**Calculated lattice parameter b, product of resistivity and mean free path and lattice parameter c of crystals of space group Pmn2_1**

Here we have calculated the lattice parameter b, product of resistivity and mean free path and lattice parameter c for 7 crystals of space group Pmn2_1, using PBEsol as the method and the unnamed code as the program, and collected the results in a table.

```
crystal   b (Å)  resistivity × mean free path (×10⁻¹⁶ Ω m²)  c (Å)
HfTiN    5.1522                                        14.3   5.07
NiSnSb   5.4900                                        17.1   6.46
PtSnSb   5.4884                                        18.3   6.70
NbWC     5.3468                                        10.5   4.78
VWC      5.1122                                         9.8   4.58
TiWN     5.1922                                        10.8   4.68
ZrTiN    5.1496                                        14.0   5.15
```

As a rule of thumb for this table, a larger lattice parameter c mostly comes with a larger product of resistivity and mean free path, even if not every pair of crystals follows it. An exception can be found in NbWC and TiWN. With 4.78 Å, NbWC has a larger lattice parameter c than TiWN with 4.68 Å, yet its product of resistivity and mean free path (10.5 ×10⁻¹⁶ Ω m²) is smaller than the product of resistivity and mean free path of TiWN (10.8 ×10⁻¹⁶ Ω m²). The mean product of resistivity and mean free path is 10.4 ×10⁻¹⁶ Ω m² for the 3 crystals that contain tungsten and 15.9 ×10⁻¹⁶ Ω m² for the crystals that remain.